The table lists the maximum shift of a host atom, outward shift of the neighbours and maximum gap near the Fermi level of 13 point defects in crystals that contain germanium, calculated with r2SCAN in the unnamed code.

| crystal | crystal structure | defect | max. shift of a host atom (Å) | mean outward shift of neighbours (Å) | max. gap near the Fermi level (eV) |
|---|---|---|---|---|---|
| Ge2Sn4Te3Se3 | Pm | Ge vacancy (next to 1 Se and 5 Te), cell of 23 atoms | 0.366 | 0.026 | 0.577 |
| GeSn4Te5 | R-3m | Sn-on-Te antisite (site 3 of 3), cell of 30 atoms | 0.278 | −0.140 | 0.237 |
| TiPtGe | half-Heusler | Ti-on-Pt antisite, cell of 48 atoms | 0.053 | 0.017 | 0.255 |
| GeS | – | Ge-on-S antisite, sheet, cell of 32 atoms | 0.347 | 0.118 | 0.949 |
| GeSn3O8 | P2/m | Sn vacancy (site 1 of 2), cell of 47 atoms | 0.084 | 0.032 | 1.214 |
| BaLi2GeS4 | I-42m | S vacancy, cell of 31 atoms | 0.389 | 0.047 | 2.001 |
| HfNiGe | half-Heusler | Ni vacancy, cell of 23 atoms | 0.173 | −0.064 | 0.235 |
| GeSnO4 | P2/c | O vacancy (next to 1 Ge and 2 Sn), cell of 23 atoms | 0.231 | −0.038 | 1.858 |
| Si3Ge3N8 | Cc | Si-on-Ge antisite (site 2 of 3), cell of 28 atoms | 0.094 | −0.080 | 3.976 |
| SiGe | zinc blende | Si vacancy, cell of 53 atoms | 0.124 | −0.124 | 0.205 |
| Si2Ge | Cm | Ge-on-Si antisite (site 2 of 8), cell of 24 atoms | 0.033 | 0.029 | 0.683 |
| Si3Ge4Sn | P-4m2 | Ge-on-Sn antisite, cell of 32 atoms | 0.127 | −0.126 | 0.489 |
| Ge | P6_3/mmc | Ge vacancy, cell of 47 atoms | 0.390 | −0.317 | 0.215 |

Across the table, the outward shift of the neighbours gave no clear indication of the maximum shift of a host atom. Of all entries, the maximum shift of a host atom was largest for the Ge vacancy in Ge (0.390 Å) and smallest for the Ge-on-Si antisite in Si2Ge (0.033 Å).